## Results for crystals of space group P2_1/c: net spin moments per atom

Listed below are 13 crystals of space group P2_1/c together with their net spin moments per atom. These quantities were computed with PBEsol, and the calculations were run in Quantum ESPRESSO 7.5. The mean atomic mass given in the table is not a result of the calculations. It follows directly from the chemical formula.

```
crystal,net moment per atom (μB),mean atomic mass (u)
VO2,0.33,27.65
TaVO4,0.33,49.31
FeNiB2,0.05,34.04
TaRuO4,0.12,57.67
MnHO2,1.00,21.99
CrInBr3,0.80,81.31
Ni3P2O8,0.46,28.16
TiRuO4,0.08,35.49
TiMnS4,0.36,38.51
Ni2P2O7,0.36,26.48
TaMoO4,0.47,56.82
IrMoO4,0.16,58.69
HfVO4,0.17,48.90
```

The largest net spin moment per atom in the table belongs to MnHO2, with 1.00 μB. The smallest net spin moment per atom is that of FeNiB2, with 0.05 μB. The values given here reveal no systematic dependence of the net spin moment per atom on the mean atomic mass.